Band gap, minimum optical phonon frequency, effective hole mass and density across crystals that contain gallium

Here are 9 crystals that contain gallium, each with its band gap, minimum optical phonon frequency, effective hole mass and density. The numbers come from calculations with rVV10, run in the unnamed plane-wave code.

```
crystal    structure  band gap (eV)  min. optical phonon at Γ (cm⁻¹)  hole mass (mₑ)  density (g/cm³)
GaInS2        P6_3mc            0.6                               21             0.2            4.155
Ga3InS4         P3m1            0.8                               23             0.3            3.997
GaAsP2Se6         R3            0.5                               33             0.6            4.317
GaSBr           Pmmn            1.3                             −109             0.7            4.264
GaInSeS2      Cmc2_1            0.9                               36             0.7            4.483
GaAsP2S6          R3            0.9                               35             0.9            2.850
GaB2N3          Fmm2            2.9                              116             1.1            3.450
GaB2PN2           Cm            1.4                              −86             1.3            3.007
Ga2B2AsN3       Pmm2            1.0                              −91             1.5            3.896
```

Look down the table, and a pattern appears. A larger effective hole mass generally goes with a larger band gap. Compare Ga2B2AsN3 with GaB2N3. The effective hole mass is 1.5 mₑ for Ga2B2AsN3 and 1.1 mₑ for GaB2N3. The band gap is 1.0 eV for Ga2B2AsN3 and 2.9 eV for GaB2N3. So Ga2B2AsN3 has the larger effective hole mass but the smaller band gap. The 3 crystals that contain boron have a mean effective hole mass of 1.3 mₑ. The others average 0.6 mₑ. In the table, a negative frequency stands for an imaginary one. An imaginary frequency means the structure is not stable in this form.